## Work function and mean nearest-neighbour distance of films that contain molybdenum

Work function and mean nearest-neighbour distance were calculated for 12 films that contain molybdenum with PBEsol in VASP 6.6.1 and are collected below.

| crystal | crystal structure | film | work function (eV) | mean nearest-neighbour distance (Å) |
|---|---|---|---|---|
| Co2MoB4(001) | Immm | 6.2 Å | 5.17 | 1.93 |
| V3Mo3S2O10(010) | – | 10 Å, S at the surface | 5.13 | 1.95 |
| Ta2MoCN2(010) | Amm2 | 13.6 Å | 4.44 | 2.03 |
| TaNbMoSi6(001) | – | 13 Å, Mo at the surface | 4.45 | 2.53 |
| Ni4WMo(100) | C2/m | 3.8 Å | 5.19 | 2.55 |
| NiMo(101) | P4/mmm | 10.7 Å | 4.98 | 2.56 |
| MoSiGe(110) | I4mm | 11.5 Å | 4.27 | 2.57 |
| Nb3Re2Mo4(10-10) | – | 12 Å, Re at the surface | 4.53 | 2.59 |
| TiTaMo2(010) | Imm2 | 8.9 Å | 4.60 | 2.63 |
| ReWMo(001) | – | 13 Å, Mo at the surface | 4.84 | 2.65 |
| W2Mo3(010) | Fmmm | 8.9 Å | 4.83 | 2.65 |
| Pd8Mo(110) | I4/mmm | 17.4 Å | 4.95 | 2.67 |

Work function and mean nearest-neighbour distance show no consistent trend here. Pair Co2MoB4(001)/Ni4WMo(100). Work function: 5.17 eV/5.19 eV, nearly equal. Mean nearest-neighbour distance: 1.93 Å/2.55 Å, clearly apart. The largest mean nearest-neighbour distance belongs to Pd8Mo(110) (2.67 Å) and the smallest to Co2MoB4(001) (1.93 Å).